### Maximum atomic spin moment and density of states near the Fermi level across crystals that contain arsenic

Listed are 10 crystals that contain arsenic with their maximum atomic spin moment and density of states near the Fermi level, as calculated with PBE in VASP 6.6.1.

| crystal | max. spin moment of an atom (μB) | DOS within 0.2 eV of the Fermi level (states/eV per atom) |
|---|---|---|
| FeAs (NiAs type) | 1.1 | 0.950 |
| CrFeBAs (Pmn2_1) | 1.2 | 0.818 |
| BaNi2AsP (P4mm) | 0.2 | 0.788 |
| TiMnAsP (P3m1) | 2.7 | 0.691 |
| La2AlCo2As (P4mm) | 0.6 | 0.650 |
| Mn2Cu2SbAs (P4mm) | 2.2 | 0.632 |
| Fe6SnAs (P-6m2) | 2.4 | 0.604 |
| FeMoAs2 (Pmn2_1) | 1.9 | 0.587 |
| GdCuAs2 (P4/nmm) | 6.8 | 0.264 |
| Mn2NiAuAs2 (R3m) | 4.0 | 0.253 |

The maximum atomic spin moment ranges from 0.2 μB for BaNi2AsP to 6.8 μB for GdCuAs2. In most cases, the density of states near the Fermi level decreases as the maximum atomic spin moment increases. An exception: the maximum atomic spin moment of TiMnAsP is larger than that of FeMoAs2 (2.7 μB against 1.9 μB), whereas its density of states near the Fermi level is higher (0.691 states/eV per atom against 0.587 states/eV per atom).